**Calculated band gap, mean nearest-neighbour distance and maximum zone-centre phonon frequency without LO shift of crystals of space group R3m that contain selenium**

We computed the band gap, mean nearest-neighbour distance and maximum zone-centre phonon frequency without LO shift of 12 crystals of space group R3m that contain selenium at the PBE+D3(BJ) level in VASP, and the table gathers the values. The mean atomic mass in the table is not a calculated quantity. It follows directly from the chemical formula.

| crystal | band gap (eV) | mean nearest-neighbour distance (Å) | max. phonon at Γ, no LO shift (cm⁻¹) | mean atomic mass (u) |
|---|---|---|---|---|
| Sb2Te2Se | 0.2 | 2.95 | 178.6 | 115.5 |
| NaGaTeSe | 0.0 | 2.75 | 178.8 | 74.8 |
| ScAsTe2Se | 0.2 | 2.78 | 254.7 | 90.8 |
| WMoSe2S2 | 0.6 | 2.45 | 439.2 | 83.6 |
| AsPTe2Se | 0.3 | 2.74 | 292.5 | 88.0 |
| ZrSeS | 0.0 | 2.61 | 323.0 | 67.4 |
| BiSbSe3 | 0.0 | 2.86 | 194.1 | 113.5 |
| SbAsTeSe2 | 0.3 | 2.78 | 208.5 | 96.4 |
| Sc2Te2Se | 0.4 | 2.77 | 262.9 | 84.8 |
| ReSeS | 0.0 | 2.44 | 364.9 | 99.1 |
| MoSeS | 0.7 | 2.44 | 437.0 | 69.0 |
| ScGaTeSe2 | 0.0 | 2.67 | 267.6 | 80.0 |

The maximum zone-centre phonon frequency without LO shift ranges from 178.6 cm⁻¹ for Sb2Te2Se to 439.2 cm⁻¹ for WMoSe2S2. The mean nearest-neighbour distance and the maximum zone-centre phonon frequency without LO shift largely run against each other here: a larger mean nearest-neighbour distance usually comes with a lower maximum zone-centre phonon frequency without LO shift. One exception is given by ScAsTe2Se and NaGaTeSe: the mean nearest-neighbour distance is larger for ScAsTe2Se (2.78 Å) than for NaGaTeSe (2.75 Å), while the maximum zone-centre phonon frequency without LO shift is higher for ScAsTe2Se (254.7 cm⁻¹) than for NaGaTeSe (178.8 cm⁻¹). Of the crystals listed, 4 contain sulfur. Their maximum zone-centre phonon frequency without LO shift averages 391.0 cm⁻¹, against 229.7 cm⁻¹ for the remaining ones. Compared with measurements, band gaps from PBE+D3(BJ) are usually on the small side.